We calculated the volume per atom, minimum optical phonon frequency and Poisson's ratio of 6 crystals of space group P-31m. The calculations used PBE+D3(BJ) and were run in VASP.

```
crystal   volume per atom (Å³)  min. optical phonon at Γ (cm⁻¹)  Poisson's ratio
Pt2SnS6                 20.186                               82           0.2611
ZrHf2Se6                24.254                               58           0.2050
ScI3                    36.952                               52           0.2260
AsI3                    36.623                               43           0.2667
SbI3                    40.517                               37           0.2636
BiI3                    42.288                               34           0.2646
```

As a tendency, the volume per atom is smaller in crystals whose minimum optical phonon frequency is higher. ScI3 and AsI3 go against this. ScI3 has a higher minimum optical phonon frequency (52 cm⁻¹ against 43 cm⁻¹), yet its volume per atom is larger (36.952 Å³ against 36.623 Å³). At the top of the range in volume per atom is BiI3, with 42.288 Å³. At the bottom is Pt2SnS6, with 20.186 Å³.